The table lists the shear modulus, longitudinal speed of sound and transverse speed of sound of 15 crystals that contain tin. All values were calculated with MACE-MPA-0 in MACE.

```
crystal	structure	shear modulus (GPa)	longitudinal speed of sound (km/s)	transverse speed of sound (km/s)
Ac2ZnSn	Heusler	12	2.545	1.2
MgCdSn2O4	Pm	16	3.548	1.7
Si3GeSn2	F222	17	4.191	1.8
SrSnPb2	P4/mmm	17	2.611	1.4
La8Sn5Pb	I-4	23	3.178	1.9
BaTiSnPbO6	Imm2	34	4.012	2.3
GeSn3C2	C222_1	35	4.699	2.4
YAuSn	half-Heusler	37	3.914	2.1
Si2GeSnPbC3	Pm	41	5.005	2.6
CoNi2Cu3Sn2	Pm	44	4.595	2.2
YMn6GeSn5	P-6m2	60	4.398	2.8
Ba2RuSnO6	Fm-3m	69	5.667	3.2
Si7GeSnC7	R3m	83	8.187	4.6
HfSi2SnO8	Immm	128	7.800	4.4
Si3SnO8	P2	149	9.545	5.4
```

The transverse speed of sound and the shear modulus tend to rise together. BaTiSnPbO6 and YAuSn go against this tendency. The transverse speed of sound of BaTiSnPbO6 is higher (2.3 km/s against 2.1 km/s), yet its shear modulus is lower (34 GPa against 37 GPa). GeSn3C2 and CoNi2Cu3Sn2 likewise depart from the trend. Of the two, GeSn3C2 has the higher transverse speed of sound (2.4 km/s and 2.2 km/s). The shear modulus of GeSn3C2 (35 GPa) is nonetheless lower than that of CoNi2Cu3Sn2 (44 GPa). Crystals that contain silicon (5 of them) have a mean transverse speed of sound of 3.8 km/s, compared with 2.1 km/s for the others. The highest transverse speed of sound in the table is that of Si3SnO8, 5.4 km/s. The lowest is that of Ac2ZnSn, 1.2 km/s.